## Calculated densities of states near the Fermi level of crystals that contain sulfur

We calculated the densities of states near the Fermi level of 6 crystals that contain sulfur with r2SCAN, using VASP, and collected the results in this table. For the structures, we relied on a prior relaxation with rVV10. No calculation is needed for the mean atomic mass, since the formula fixes it.

```
crystal    structure  mean atomic mass (u)  DOS within 0.2 eV of the Fermi level (states/eV per atom)
WSnSe2S2        P3m1                    87                                                       0.24
NbVS4          P-6m2                    45                                                       0.46
NbPtSe2S2       C2/m                    85                                                       0.57
TaPtSe2S2       C2/m                   100                                                       0.54
VPtSe2S2        C2/m                    78                                                       0.41
PtWSe2S2        C2/m                   100                                                       0.45
```

Sorting by density of states near the Fermi level doesn't bring the mean atomic mass into any clear order here. Going down a group, as in VPtSe2S2 0.41 states/eV per atom, NbPtSe2S2 0.57 states/eV per atom, TaPtSe2S2 0.54 states/eV per atom, the density of states near the Fermi level doesn't change in one direction throughout. NbPtSe2S2 comes out on top for density of states near the Fermi level with 0.57 states/eV per atom, while WSnSe2S2 sits at the bottom with 0.24 states/eV per atom.